The density of states near the Fermi level, change in volume per atom and maximum atomic spin moment of point defects in crystals that contain palladium

The table below lists the density of states near the Fermi level, change in volume per atom and maximum atomic spin moment of 13 point defects in crystals that contain palladium, all calculated with PBE in the unnamed code.

| crystal | crystal structure | defect | DOS within 0.4 eV of the Fermi level (states/eV per atom) | change in volume (%) | max. spin moment of an atom (μB) |
|---|---|---|---|---|---|
| CoPdO2 | R-3m | Fe-doped, cell of 28 atoms | 0.42 | 0.33 | 0.96 |
| CoNiPdPt | Pmmm | 12.5% Al | 1.34 | 0.54 | 2.02 |
| FeCoPd2 | Pmmm | Ga-doped, cell of 32 atoms | 0.98 | 0.39 | 3.08 |
| MnCoNiPd | Pmmm | 12.5% Zn | 1.11 | 0.79 | 3.38 |
| GdPd2P2 | I4/mmm | Li-doped, cell of 25 atoms | 0.52 | -0.72 | 6.89 |
| NiPd | R-3m | 12.5% Cd | 1.33 | 1.80 | 0.82 |
| Fe2CoPd | P4/mmm | 25% Cu | 0.81 | 0.24 | 2.84 |
| FePd | R-3m | Mn-doped, cell of 32 atoms | 0.97 | 0.57 | 3.67 |
| Fe3CoNiPd | Amm2 | 16.7% Pt | 0.93 | 0.10 | 2.86 |
| Pd3Ru3Re2 | C2/m | Fe-doped, cell of 32 atoms | 1.09 | -0.38 | 2.52 |
| NiPd5 | P-3m1 | Cd-doped, cell of 24 atoms | 1.37 | 1.01 | 0.95 |
| Co5Pd2 | R-3m | 5% Ni | 1.08 | -0.02 | 1.86 |
| Zn2NiPd | Pmmm | Fe-doped, cell of 32 atoms | 0.40 | -0.63 | 2.36 |

The density of states near the Fermi level and the change in volume per atom are broadly linked, in that crystals with a higher density of states near the Fermi level mostly show a larger change in volume per atom. Compare Fe-doped Pd3Ru3Re2 and Fe-doped CoPdO2: the density of states near the Fermi level is higher for Fe-doped Pd3Ru3Re2 (1.09 states/eV per atom, against 0.42 states/eV per atom), while the change in volume per atom is smaller (-0.38 %, against 0.33 %). CoNiPdPt with 12.5% Al and NiPd with 12.5% Cd are a near match in density of states near the Fermi level (1.34 states/eV per atom and 1.33 states/eV per atom) but not in change in volume per atom, which is 0.54 % for CoNiPdPt with 12.5% Al and 1.80 % for NiPd with 12.5% Cd.